Each row holds one of 19 crystals of 5 elements, with its band gap and formation energy as calculated by PBEsol in the unnamed code.

```
crystal          structure  band gap (eV)  formation energy (eV/atom)
Al2B4Sb2AsP3            Cm          0.312                      0.0172
Ga2SnPbAs2P2            Cm          0.000                     -0.0364
CdCuAgSiTe4            I-4          0.267                     -0.1251
GaIn3Sb2AsP             Pm          0.000                     -0.1268
GaAg2BTeSe3             P1          0.769                     -0.1739
Al2GaInSbAs3            P1          0.353                     -0.2600
LaYCd4Co4As4            Pm          0.000                     -0.2845
ScGe2Sb3Te4Se4          Cm          0.184                     -0.2861
Ba4Mg2In2Si3Ge        Fmm2          0.000                     -0.3881
Ni2Pd2Ir4Si5Ge3         Pm          0.000                     -0.5723
Ni2Pt4IrRuSi8           Cm          0.000                     -0.7146
Zr2Hf4TiIrSi8           Pm          0.000                     -0.7981
HfTi2Nb3C5N             Cm          0.000                     -0.9518
ZrHf3Si4Se2S2         I4mm          0.000                     -1.1779
HfTi2Nb3C3N3            Cm          0.000                     -1.2255
Na2Li2AgBr2Cl3        Imm2          2.829                     -1.4767
Sr2ZnCu2S2O2        I4/mmm          0.708                     -1.5214
Y2ScCu2AgO6             C2          2.495                     -2.3555
Ba2CaNb4PbO12       I4/mmm          0.000                     -2.6977
```

The formation energy ranges from -2.6977 eV/atom for Ba2CaNb4PbO12 to 0.0172 eV/atom for Al2B4Sb2AsP3. In these data, the formation energy does not follow the band gap in any clear way. For the 3 crystals that contain oxygen, the formation energy averages -2.1915 eV/atom, compared with -0.5363 eV/atom for the rest.